**Crystals that contain oxygen: net spin moments per atom**

Below are net spin moments per atom of 21 crystals that contain oxygen. We calculated them with FLEUR MaX-R8.1 at the PW91 level. We did not relax the structures again here. They had already been relaxed with PBEsol. The mean atomic mass follows directly from each formula.

| crystal | structure | mean atomic mass (u) | net moment per atom (μB) |
|---|---|---|---|
| Er2BiO2 | I4/mmm | 115.10 | 1.130 |
| Gd2O3 | P-3m1 | 72.50 | 2.800 |
| Hf2NbMoO8 | Amm2 | 56.15 | 0.143 |
| Ba2MnMoO6 | Fm-3m | 52.15 | 0.350 |
| CdCuO2 | P3m1 | 51.99 | 0.000 |
| TiFeRuBiO6 | R3 | 50.98 | 0.500 |
| EuTiO3 | cubic perovskite | 49.56 | 1.367 |
| CuRh2O4 | spinel | 47.62 | 0.000 |
| Sr2ZrRuO6 | P4/mmm | 46.35 | 0.153 |
| CdCo3O4 | Pm-3m | 44.15 | 1.091 |
| MoO2 | rutile | 42.65 | 0.644 |
| MoO2 | fluorite | 42.65 | 0.667 |
| LuScMn2O6 | P-3m1 | 42.58 | 0.771 |
| LaScMn2O6 | P-3m1 | 38.97 | 0.800 |
| NiO | R-3m | 37.35 | 0.000 |
| Mn3CuO4 | R-3m | 36.54 | 1.657 |
| FeO | rock salt | 35.92 | 2.000 |
| Fe2CoO4 | spinel | 33.52 | 0.714 |
| MgNi3O4 | Pm-3m | 33.05 | 0.000 |
| VO2 | rutile | 27.65 | 0.331 |
| TiVO4 | Cmmm | 27.13 | 0.167 |

Sorting by net spin moment per atom does not bring any clear order into the mean atomic mass.